## Crystals that contain gold: Fermi velocity and density of states near the Fermi level

This table gives calculated values of the Fermi velocity and density of states near the Fermi level for 6 crystals that contain gold. The calculations used HSE06 as implemented in VASP. Structural relaxation was done beforehand with PBEsol, a different method from that of the calculations themselves. Mean atomic masses are given for reference. They follow from the chemical formulas and are not results of the calculations.

```
crystal  structure  mean Fermi velocity (×10⁵ m/s)  DOS within 0.2 eV of the Fermi level (states/eV per atom)  mean atomic mass (u)
AgAu          R-3m                            16.2                                                        0.2                   152
InAu2       I4/mmm                            13.4                                                        0.3                   170
AlAu2       I4/mmm                            13.4                                                        0.2                   140
Au2Sn       I4/mmm                            13.2                                                        0.2                   171
AuSnBi        P3m1                            12.5                                                        0.4                   175
AuPt          R-3m                            10.8                                                        0.3                   196
```

The highest Fermi velocity in the table belongs to AgAu (16.2 ×10⁵ m/s), the lowest to AuPt (10.8 ×10⁵ m/s). Crystals with a higher Fermi velocity tend to have a lower mean atomic mass.

AgAu and AlAu2 go against this tendency. The Fermi velocity of AgAu is higher (16.2 ×10⁵ m/s against 13.4 ×10⁵ m/s), while its mean atomic mass is higher: 152 u against 140 u. For AlAu2 the Fermi velocity is 13.4 ×10⁵ m/s and for Au2Sn it is 13.2 ×10⁵ m/s, almost the same. Their mean atomic mass, at 140 u and 171 u, is clearly different.